**Band gaps of crystals of space group R3**

The following 10 crystals of space group R3 were calculated with RPBE in GPAW, and the table reports their band gaps. All calculations start from structures relaxed with PBE. Of the quantities listed, the mean atomic mass is the one determined by the formula and not by the calculations.

\begin{tabular}{lrr}
\hline
crystal & band gap (eV) & mean atomic mass (u) \\
\hline
Zr3Si3N8 & 2.485 & 33.6 \\
MgTeO & 0.416 & 56.0 \\
Zr3Ge3N8 & 1.214 & 43.1 \\
Ga3InO6 & 1.850 & 42.0 \\
Li2TaNbSe6 & 0.642 & 76.2 \\
Hf3Ge3N8 & 1.200 & 61.8 \\
Sc3GaO6 & 4.303 & 30.1 \\
Hf3Si3N8 & 2.817 & 52.3 \\
Li2TiWO6 & 2.952 & 34.2 \\
Zr3Sn3N8 & 1.046 & 53.0 \\
\hline
\end{tabular}

Of all entries, Sc3GaO6 shows the largest band gap (4.303 eV). At the other end stands MgTeO, with 0.416 eV. There is a general tendency for the band gap to decrease as the mean atomic mass increases, with some departures from it.

The trend does not hold for Hf3Si3N8 and Ga3InO6. Although the mean atomic mass of Hf3Si3N8 is higher (52.3 u compared with 42.0 u), its band gap of 2.817 eV is larger than the 1.850 eV of Ga3InO6. Hf3Si3N8 and Zr3Sn3N8 have nearly the same mean atomic mass (52.3 u and 53.0 u) but clearly different band gaps (2.817 eV and 1.046 eV). The series Zr3Si3N8 2.485 eV, Zr3Ge3N8 1.214 eV, Zr3Sn3N8 1.046 eV shows the band gap decreasing steadily as one element moves down its group.